# Computed band gaps for a set of crystals that contain oxygen

For 16 crystals that contain oxygen, the band gaps were computed with PBEsol using Quantum ESPRESSO 7.5, and the results are collected in the following table. All structures were relaxed beforehand with PBE, and these geometries were kept for the present calculations. The column of mean atomic mass is given for reference and follows from the formula alone.

```
crystal	structure	band gap (eV)	mean atomic mass (u)
BaNb2PbO6	P4/mmm	0.000	63
Ba3Ti2TaO9	P4/mmm	0.000	56
Ti3VO8	P-4m2	0.000	27
TiNbO4	I-4m2	0.000	34
YAuH2O4	Pm	0.000	44
WMoO5	I4mm	0.000	51
Sr2CuWO6	I4/m	0.000	52
Zn5GeO6	P3m1	0.289	41
NbCuO3	R-3c	0.317	41
Sr4Sb2O	I4/mmm	0.968	87
Hf2TiGeO8	P-4m2	1.260	50
ZrTiO4	P4/mmm	1.367	34
TiGeO4	P-4m2	1.880	31
PbCO3	Pnma	3.263	53
BaSrHf2O6	Cmmm	3.566	68
SrAs2H4O8	P-1	3.783	25
```

For the subset of 4 crystals that contain strontium, the average band gap amounts to 2.079 eV, whereas the other crystals average 0.698 eV. When the band gap is compared with the mean atomic mass across the table, no systematic trend emerges.